For 11 crystals that contain platinum, the minimum optical phonon frequency and formation energy were calculated with PBEsol, using VASP. The results are gathered in the table below.

| crystal | structure | min. optical phonon at Γ (cm⁻¹) | formation energy (eV/atom) |
|---|---|---|---|
| Cu2Pt | Immm | 130.97 | -0.12 |
| Nb3Pt | Pm-3n | 68.67 | -0.43 |
| Ti4PdPt3Sn4 | P-43m | 85.40 | -0.80 |
| AgPt3 | Cu3Au type | 125.19 | 0.03 |
| Pt2WMo | P4/mmm | 94.57 | -0.24 |
| TiCu4Pt | F-43m | 75.29 | -0.28 |
| TaGaPt2 | Heusler | 32.15 | -0.45 |
| CoNiPdPt | P4mm | 102.04 | -0.03 |
| Na2PtI6 | Fm-3m | -71.64 | -0.75 |
| HfPt2 | I4/mmm | 89.57 | -1.04 |
| PtRuW2 | Pmm2 | 92.13 | -0.12 |

Crystals with a higher formation energy tend to have a higher minimum optical phonon frequency as well. Nb3Pt and HfPt2 are one example that goes against this tendency. Nb3Pt has the higher formation energy (-0.43 eV/atom against -1.04 eV/atom), but its minimum optical phonon frequency is lower: 68.67 cm⁻¹ against 89.57 cm⁻¹. Among the crystals in the table, AgPt3 has the highest formation energy (0.03 eV/atom), and HfPt2 has the lowest formation energy (-1.04 eV/atom). The table gives the phonon frequencies of the structure. Negative values here are imaginary frequencies, which indicate that the structure is not stable in this arrangement.